Point defects in crystals that contain oxygen: distance to the site's neighbours and change in volume per atom

For 16 point defects in crystals that contain oxygen, distance to the site's neighbours and change in volume per atom were calculated with PET-OMat-S using UPET 0.3.1. The results are given below.

| crystal | crystal structure | defect | mean distance to neighbours (Å) | change in volume (%) |
|---|---|---|---|---|
| Hf2SiGeO8 | I-4 | Ta-doped, cell of 24 atoms | 2.1525 | -1.274 |
| ZrHf3O8 | P-4m2 | 16.7% Ta | 1.9643 | -1.272 |
| TeO2 | P4_32_12 | N-doped, cell of 24 atoms | 1.9545 | -1.146 |
| Ba2LiOsO6 | Fm-3m | 12.5% Sr | 2.8498 | -1.123 |
| Sr2MnFeO6 | Fm-3m | Cu-doped, cell of 40 atoms | 1.9492 | -0.133 |
| Gd2O3 | Ia-3 | Ca-doped, cell of 40 atoms | 2.4026 | -0.038 |
| LiNbO3 | R3c | Zn-doped, cell of 40 atoms | 2.1575 | 0.051 |
| LuY2ScO6 | R3 | Cd-doped, cell of 40 atoms | 2.4134 | 0.070 |
| ZnO | wurtzite | 6.25% N | 1.9527 | 0.132 |
| CaIrO3 | Cmcm | Ta-doped, cell of 30 atoms | 2.0143 | 1.013 |
| SrTiO3 | cubic perovskite | Ta-doped, cell of 40 atoms | 1.9840 | 1.335 |
| AlGaO3 | C2/m | 25% Ti | 2.0631 | 1.663 |
| GePbB2O6 | R-3 | Zn-doped, cell of 40 atoms | 1.9521 | 2.519 |
| Mg2SiO4 | P-3m1 | In-doped, cell of 42 atoms | 2.0629 | 3.428 |
| Ge3PbO8 | Immm | Sb-doped, cell of 24 atoms | 2.0188 | 3.917 |
| TiVO4 | Cmmm | 12.5% Cl | 2.4360 | 14.189 |

The largest value of distance to the site's neighbours is found for Ba2LiOsO6 with 12.5% Sr, the smallest for Cu-doped Sr2MnFeO6. The two values are 2.8498 Å and 1.9492 Å. The values of distance to the site's neighbours and change in volume per atom in the table are not related in a clear way. Ca-doped Gd2O3 and TiVO4 with 12.5% Cl have nearly the same distance to the site's neighbours (2.4026 Å and 2.4360 Å) but clearly different changes in volume per atom (-0.038 % and 14.189 %).